**Computed density of states near the Fermi level, Drude plasma energy, density and c-axis phonon-limited resistivity at 300 K for a set of crystals that contain indium**

This step of the workflow collects the density of states near the Fermi level, Drude plasma energy, density and c-axis phonon-limited resistivity at 300 K of 16 crystals that contain indium, each calculated with PBEsol using the unnamed code.

```
crystal	DOS within 0.2 eV of the Fermi level (states/eV per atom)	Drude plasma energy (eV)	density (g/cm³)	c-axis phonon-limited resistivity at 300 K (μΩ cm)
Ga2InAsN2 (P3m1)	0.119	2.348	6.10	86
Hf2InC (R3m)	0.246	3.910	11.65	74
BaMgIn3 (I-4m2)	0.326	3.850	5.89	52
Ti2InW (P4/mmm)	0.663	3.790	9.63	38
GaInP2 (R-3m)	0.530	7.032	5.58	34
SrMg2InSn (I4mm)	0.263	4.067	4.50	29
In2AuPd2 (P3m1)	0.391	6.408	11.24	21
InAg2Sb (P-6m2)	0.349	6.463	8.39	20
InAgAuSn (P3m1)	0.327	7.041	10.11	16
In2Ni3Au (P6/mmm)	0.805	4.995	10.21	13
In2Cu2Au (P3m1)	0.257	6.836	10.51	11
In3NiCu (P3m1)	0.218	5.682	8.64	9
InCuAg2 (I-4m2)	0.290	8.735	9.96	6
InAg3 (P-3m1)	0.299	8.178	10.00	5
InCu5 (R32)	0.296	7.888	9.32	4
InCuPd2 (I4/mmm)	0.247	6.915	10.87	2
```

- The two ends of the Drude plasma energy column are InCuAg2, whose value of 8.735 eV is the highest, and Ga2InAsN2, whose value of 2.348 eV is the lowest.
- Across most of the table, the crystals with a higher Drude plasma energy are the ones with a lower c-axis phonon-limited resistivity at 300 K.
- One exception is GaInP2 compared with In2Ni3Au: its Drude plasma energy is higher, 7.032 eV against 4.995 eV, but its c-axis phonon-limited resistivity at 300 K of 34 μΩ cm is higher than the 13 μΩ cm of In2Ni3Au.
- Among the crystals, 4 contain silver. Their mean Drude plasma energy is 7.604 eV, compared with 5.310 eV for the remaining ones.